## Values of work function, density of states near the Fermi level and surface energy for films with (001) faces

The table lists work function, density of states near the Fermi level and surface energy for 9 films with (001) faces. All values were calculated with PBE in VASP.

| crystal | crystal structure | film | work function (eV) | DOS within 0.2 eV of the Fermi level (states/eV per atom) | surface energy (J/m²) |
|---|---|---|---|---|---|
| Li2Ag5(001) | C2/m | 8.6 Å | 3.040 | 0.35 | 0.650 |
| Mg(001) | fcc | 6.8 Å | 3.380 | 0.63 | 0.705 |
| TiPd(001) | Pmma | 9.8 Å | 3.904 | 1.22 | 1.688 |
| Hf2Cu(001) | I4/mmm | 11.2 Å | 3.943 | 1.81 | 2.589 |
| HfC(001) | rock salt | 14.0 Å | 4.045 | 0.15 | 1.727 |
| Cs2AgF4(001) | I4/mmm | 14.8 Å | 4.236 | 0.46 | 0.076 |
| TiAl4(001) | Immm | 21.1 Å | 4.640 | 0.78 | 1.298 |
| Ni(001) | fcc | 5.3 Å | 4.876 | 1.67 | 2.217 |
| Rh(001) | fcc | 17.2 Å | 5.080 | 1.49 | 2.361 |

A higher density of states near the Fermi level mostly goes with a higher surface energy. This is a tendency, not a strict rule. The tendency fails for Mg(001) and HfC(001). The density of states near the Fermi level is 0.63 states/eV per atom for Mg(001) and 0.15 states/eV per atom for HfC(001). The surface energy is 0.705 J/m² for Mg(001) and 1.727 J/m² for HfC(001), so that of Mg(001) is lower. The density of states near the Fermi level is highest for Hf2Cu(001) (1.81 states/eV per atom). It is lowest for HfC(001) (0.15 states/eV per atom).